**Comparing shear modulus, density and elastic constant C11 across crystals that contain antimony**

The table below lists the shear modulus, density and elastic constant C11 of 13 crystals that contain antimony, all calculated with PET-OMat-S in UPET.

| crystal | structure | shear modulus (GPa) | density (g/cm³) | C11 (GPa) |
|---|---|---|---|---|
| Ga5SbAs2P2 | I-4m2 | 39 | 4.77 | 118.6 |
| B4SbAsP2 | R3m | 112 | 4.51 | 282.6 |
| AlNi2SbO6 | R3 | 105 | 5.86 | 338.3 |
| CrFeSb2 | P-3m1 | 58 | 7.74 | 132.3 |
| Al3Ga4Sb7 | R3m | 29 | 4.78 | 90.4 |
| AlIn2Sb3 | I-4m2 | 20 | 5.02 | 70.9 |
| Y2Pd2BiSb | R3m | 41 | 8.08 | 139.6 |
| In4SbAsP2 | R3m | 25 | 5.03 | 81.0 |
| Al4GaSb5 | R3m | 28 | 4.33 | 90.7 |
| Ga3In3Sb2P4 | P3m1 | 27 | 4.79 | 88.6 |
| Sm2AgAuSb4 | P-4m2 | 30 | 9.01 | 110.8 |
| NaLi2LaSb2 | P-3m1 | 30 | 4.69 | 83.2 |
| ScIn4SbAs5N | P3m1 | 9 | 5.00 | 59.1 |

The density ranges from 4.33 g/cm³ for Al4GaSb5 up to 9.01 g/cm³ for Sm2AgAuSb4. In this table we could not see any clear relation between the elastic constant C11 and the density. We split the table into the 4 crystals that contain gallium and the others. The mean density is 4.67 g/cm³ for the first group and 6.10 g/cm³ for the second.